# Calculated minimum direct gap and formation energy of crystals of three elements

Here are 12 crystals of three elements with their minimum direct gap and formation energy. Every value comes from an SCAN calculation run in VASP 6.6.1.

```
crystal                    minimum direct gap (eV)  formation energy (eV/atom)
B5Sb2P3 (R3m)                                 1.54                        0.02
Au3AsSe3 (R3c)                                1.49                       −0.09
Ag3AsSe3 (R3c)                                1.34                       −0.11
Zn2TeSe (R3m)                                 0.96                       −0.60
Cu2PbO2 (C2/c)                                0.91                       −0.83
MgCd2Se3 (P3m1)                               1.45                       −0.94
AlInO3 (I4/mcm)                               1.32                       −2.45
LuGaO3 (R3m)                                  1.90                       −2.54
HfGeO3 (P4mm)                                 2.71                       −2.55
LaAlO3 (P3m1)                                 3.32                       −3.09
LuTaO4 (P2_1)                                 3.77                       −3.48
BaZrO3 (cubic perovskite)                     3.92                       −3.69
```

No crystal in the table exceeds the minimum direct gap of BaZrO3, at 3.92 eV, and none falls below that of Cu2PbO2, at 0.91 eV. Here formation energy and minimum direct gap pull in opposite directions. Where the formation energy is higher, the minimum direct gap is usually smaller. B5Sb2P3 and Cu2PbO2 go against this trend. B5Sb2P3 has the higher formation energy (0.02 eV/atom against −0.83 eV/atom), yet its minimum direct gap is larger, at 1.54 eV against 0.91 eV. Split the table in two. The 7 crystals that contain oxygen average 2.55 eV in minimum direct gap, the others 1.36 eV.